The table lists distance to the site's neighbours, density of states near the Fermi level and change in volume per atom for 15 point defects in crystals that contain platinum. I calculated every value with r2SCAN, running the unnamed code.

| crystal | crystal structure | defect | mean distance to neighbours (Å) | DOS within 0.4 eV of the Fermi level (states/eV per atom) | change in volume (%) |
|---|---|---|---|---|---|
| Ga3Pt2 | P-3m1 | 11.1% Cd | 2.75 | 0.230 | 2.4 |
| MnFeNi5Pt | Pmm2 | Au-doped, cell of 32 atoms | 2.65 | 0.505 | 0.5 |
| PdPt3Si4 | Pm | Sb-doped, cell of 32 atoms | 2.76 | 0.264 | 2.5 |
| Nb3Pt | Pm-3n | Hf-doped, cell of 32 atoms | 3.03 | 1.008 | 0.5 |
| AgPtBi2 | P-3m1 | Si-doped, cell of 36 atoms | 2.56 | 0.347 | -1.9 |
| Pt8Si5Ge3 | Cm | 20% As | 2.70 | 0.286 | 2.2 |
| Pt2PbO4 | P-1 | 12.5% N | 1.93 | 0.307 | 0.2 |
| Pt | fcc | Be-doped, cell of 36 atoms | 2.72 | 1.321 | -0.9 |
| PtSi | Pnma | 12.5% Sn | 2.75 | 0.234 | 4.1 |
| PtTe2 | CdI2 type | Cl-doped, cell of 27 atoms | 2.77 | 0.378 | 0.5 |
| Fe2Ni3Pt3 | Pmm2 | 16.7% Pd | 2.66 | 0.593 | -0.3 |
| Pt2Bi3 | P6_3/mmc | 4.17% Pb | 2.89 | 0.479 | -0.1 |
| PtSn3P2 | P1 | 12.5% Ge | 2.58 | 0.209 | 0.8 |
| NiPd2Pt5Si8 | Pm | 12.5% Ga | 2.61 | 0.230 | 0.6 |
| Pt2Si3 | P6_3/mmc | Zn-doped, cell of 30 atoms | 2.57 | 0.259 | 0.3 |

Broadly speaking, a crystal with a higher density of states near the Fermi level has a smaller change in volume per atom, but the pattern is not strict. Hf-doped Nb3Pt and Si-doped AgPtBi2 go the other way. The density of states near the Fermi level is 1.008 states/eV per atom for Hf-doped Nb3Pt and 0.347 states/eV per atom for Si-doped AgPtBi2, so higher for Hf-doped Nb3Pt, but the change in volume per atom of Hf-doped Nb3Pt is larger, 0.5 % against -1.9 %. Comparing Sb-doped PdPt3Si4 with NiPd2Pt5Si8 with 12.5% Ga also breaks the pattern. With 0.264 states/eV per atom, Sb-doped PdPt3Si4 has the higher density of states near the Fermi level of the two (against 0.230 states/eV per atom for NiPd2Pt5Si8 with 12.5% Ga), while its change in volume per atom of 2.5 % is larger than the 0.6 % of NiPd2Pt5Si8 with 12.5% Ga.